Below are surface energy and mean nearest-neighbour distance for 11 films that contain silicon. They come from calculations with SevenNet-l3i5, carried out in SevenNet 0.13.0.

```
crystal          crystal structure    film  surface energy (J/m²)  mean nearest-neighbour distance (Å)
SnGeSiC(11-20)                P3m1   3.7 Å                    0.8                                 2.01
NiPdSiGe(010)               Pmn2_1   5.7 Å                    1.0                                 2.38
TiNiSi2(100)                Pmn2_1   7.6 Å                    1.3                                 2.41
HfNiSi2(100)                Pmn2_1   5.8 Å                    1.3                                 2.43
CoNiIrSi6(100)                I4mm   5.8 Å                    1.4                                 2.32
CoSi2(110)                fluorite   9.4 Å                    1.6                                 2.31
SiGeN2O(100)                  P2_1   9.6 Å                    1.7                                 1.69
Ti2Ni2SiGe(100)             Pmn2_1   5.5 Å                    1.9                                 2.39
HfSi(001)                     Pnma   7.8 Å                    2.1                                 2.55
W2MoSi6(100)                  C2/m  17.6 Å                    2.4                                 2.54
CoNiSi2(010)                Pmc2_1  17.2 Å                    2.7                                 2.26
```

In this table I see no clear relation between surface energy and mean nearest-neighbour distance. Of all entries, CoNiSi2(010) shows the highest surface energy (2.7 J/m²) and SnGeSiC(11-20) the lowest (0.8 J/m²).